Calculated values of work function, mean nearest-neighbour distance and surface energy are given below for 7 films that contain tungsten. All calculations were performed with LDA in SIESTA 5.4.2.

| crystal | crystal structure | film | work function (eV) | mean nearest-neighbour distance (Å) | surface energy (J/m²) |
|---|---|---|---|---|---|
| WO2(100) | rutile | 12.3 Å | 6.0 | 1.927 | 2.310 |
| WN(10-10) | wurtzite | 5.1 Å | 5.2 | 1.907 | 1.721 |
| WP(100) | Pnma | 8.5 Å | 5.0 | 2.422 | 2.777 |
| W2Mo(001) | Fmmm | 13.4 Å | 4.7 | 2.663 | 3.750 |
| IrWO4(010) | Cmmm | 10.0 Å | 4.7 | 1.942 | 1.465 |
| WMo2(001) | Fmmm | 20.0 Å | 4.5 | 2.675 | 3.360 |
| TiWO4(001) | P-42_1m | 11.6 Å | 4.0 | 1.910 | 1.984 |

The surface energy ranges from 1.465 J/m² for IrWO4(010) to 3.750 J/m² for W2Mo(001). In general, the mean nearest-neighbour distance is larger where the surface energy is higher. Not all crystals follow this pattern. For TiWO4(001), the surface energy is 1.984 J/m² and thus higher than the 1.465 J/m² of IrWO4(010), while the mean nearest-neighbour distance of TiWO4(001) (1.910 Å) is smaller than that of IrWO4(010) (1.942 Å). Among the listed crystals, 3 contain oxygen. Their mean surface energy is 1.920 J/m², compared with 2.902 J/m² for the rest.